Below you'll find the maximum gap near the Fermi level, defect formation energy and outward shift of the neighbours of 10 point defects in crystals that contain boron. Everything was calculated in the unnamed code at the PBE level.

| crystal | crystal structure | defect | max. gap near the Fermi level (eV) | defect formation energy (eV) | mean outward shift of neighbours (Å) |
|---|---|---|---|---|---|
| AlGaBAs3 | P3m1 | Al-on-Ga antisite, cell of 24 atoms | 0.21 | -0.248 | 0.00 |
| GaB5As6 | Cm | B vacancy (site 3 of 5), cell of 35 atoms | 0.34 | 0.881 | -0.07 |
| BP | I-4m2 | P-on-B antisite, +1.5% biaxial strain in the (001) plane, cell of 32 atoms | 0.49 | 4.197 | 0.23 |
| Ca3BAsO3 | P6_3/mmc | Ca vacancy (6-fold site), cell of 47 atoms | 2.21 | 5.179 | 0.13 |
| InBO3 | R-3c | In vacancy, cell of 39 atoms | 2.68 | 8.965 | 0.14 |
| B3BiO6 | C2 | O vacancy (site 1 of 3), cell of 29 atoms | 2.89 | 5.870 | -0.29 |
| GaBO3 | R-3c | B-on-Ga antisite, cell of 40 atoms | 3.40 | 1.303 | -0.05 |
| BN | zinc blende | N vacancy, cell of 31 atoms | 3.46 | 5.387 | 0.06 |
| RbBe2BO3F2 | R32 | Be vacancy, cell of 35 atoms | 5.49 | 10.034 | 0.18 |
| BPO4 | I-4 | B vacancy, cell of 47 atoms | 6.11 | 11.207 | 0.15 |

In most cases, a crystal with a higher defect formation energy also has a larger maximum gap near the Fermi level. The Ca vacancy in Ca3BAsO3 and the B-on-Ga antisite in GaBO3 don't follow the trend. The defect formation energy of the Ca vacancy in Ca3BAsO3 is 5.179 eV, that of the B-on-Ga antisite in GaBO3 1.303 eV, yet the Ca vacancy in Ca3BAsO3 has the smaller maximum gap near the Fermi level: 2.21 eV against 3.40 eV. Take the 6 crystals that contain oxygen: mean maximum gap near the Fermi level 3.80 eV. The others: mean maximum gap near the Fermi level 1.12 eV. A note on the defects: they are neutral, and the energies assume atoms are exchanged with the pure elements.